The distance to the site's neighbours and change in volume per atom of palladium-doped crystals that contain silver

In the table below are the distance to the site's neighbours and change in volume per atom of 8 palladium-doped crystals that contain silver. These values were not taken from elsewhere but calculated by us with PBE in the unnamed plane-wave code.

| crystal | crystal structure | defect | mean distance to neighbours (Å) | change in volume (%) |
|---|---|---|---|---|
| Ba2NaCu2AgO4 | P-1 | Pd-doped, cell of 30 atoms | 1.976 | 1.04 |
| Ag | fcc | Pd-doped, cell of 27 atoms | 2.909 | -0.75 |
| CaCoAgAs2 | I-4m2 | Pd-doped, cell of 30 atoms | 2.732 | 1.00 |
| Al4CoAg | R-3m | Pd-doped, cell of 24 atoms | 2.574 | 1.76 |
| AgAu7 | Fm-3m | Pd-doped, cell of 32 atoms | 2.912 | -0.59 |
| AlCu3Ag3Sn | Pm | Pd-doped, cell of 32 atoms | 2.861 | 0.46 |
| AlCu2Ag | Cmmm | Pd-doped, cell of 32 atoms | 2.757 | 0.74 |
| LiAgO | P-42m | Pd-doped, cell of 24 atoms | 2.038 | 1.76 |

Looking across the table, the change in volume per atom and the distance to the site's neighbours mostly move in opposite directions, so that a larger change in volume per atom usually comes with a smaller distance to the site's neighbours. Against this trend, Pd-doped Al4CoAg combines a larger change in volume per atom than Pd-doped Ba2NaCu2AgO4 (1.76 % versus 1.04 %) with a distance to the site's neighbours that is larger (2.574 Å versus 1.976 Å).